## Table of calculated formation energy, volume per atom and density for crystals of space group P4/mmm

We calculated the formation energy, volume per atom and density of 8 crystals of space group P4/mmm using PBEsol as implemented in GPAW, and the results are collected in the following table. Unlike the other columns, the mean atomic mass was obtained from the formula rather than from the calculations.

```
crystal	formation energy (eV/atom)	mean atomic mass (u)	volume per atom (Å³)	density (g/cm³)
Sc4In2SbAs	-0.65	75.8	21.084	5.97
Cs2GeSnCl6	-1.45	67.0	31.101	3.58
GaInS2	-0.46	62.2	19.656	5.25
TaFeSn2O6	-1.71	57.0	12.259	7.72
Ta2Ru9W	-0.13	121.3	14.173	14.21
RbSn2PCl6	-0.63	56.7	29.964	3.14
GeSnS2	-0.34	63.9	21.356	4.97
Sc2V2CuPd	-0.02	60.3	15.882	6.30
```

The largest volume per atom in the table is found for Cs2GeSnCl6, at 31.101 Å³, and the smallest for TaFeSn2O6, at 12.259 Å³. Across the table, the density generally runs opposite to the volume per atom: where the volume per atom is larger, the density is usually lower. This trend does not hold for every pair, however. Of Sc4In2SbAs and GaInS2, Sc4In2SbAs has the larger volume per atom (21.084 Å³ against 19.656 Å³), yet its density (5.97 g/cm³) is higher than that of GaInS2 (5.25 g/cm³). Although Sc4In2SbAs has the larger volume per atom, it is the denser of the two because its atoms are heavier on average, at 75.8 u against 62.2 u for GaInS2. The 4 crystals that contain tin have a mean volume per atom of 23.670 Å³, while the remaining ones average 17.699 Å³.